**Computed mean nearest-neighbour distance, density of states near the Fermi level and density across crystals of three elements**

For each of 9 crystals of three elements, the mean nearest-neighbour distance, density of states near the Fermi level and density were calculated with r2SCAN, using the unnamed code, and are entered in the table.

| crystal | mean nearest-neighbour distance (Å) | DOS within 0.2 eV of the Fermi level (states/eV per atom) | density (g/cm³) |
|---|---|---|---|
| GeSnC3 (R3m) | 1.914 | 0.047 | 6.0 |
| TiBiO3 (R-3c) | 2.094 | 0.374 | 8.4 |
| Sc2Ni3S2 (R-3m) | 2.304 | 0.420 | 5.2 |
| Al3Ni2Rh (P-3m1) | 2.505 | 0.540 | 6.8 |
| Zn3Ag3Si2 (Pmm2) | 2.717 | 0.294 | 7.6 |
| NbAl2Co (I-4m2) | 2.703 | 0.693 | 6.0 |
| ZrTiGe (I4/mmm) | 2.637 | 0.647 | 6.4 |
| ThZn4C4 (I4/m) | 2.117 | 0.743 | 7.7 |
| GaInAs2 (C2/m) | 2.712 | 0.553 | 6.6 |

Zn3Ag3Si2 has the largest mean nearest-neighbour distance, at 2.717 Å. GeSnC3 has the smallest, at 1.914 Å. In this table the density of states near the Fermi level and the mean nearest-neighbour distance show no clear relation.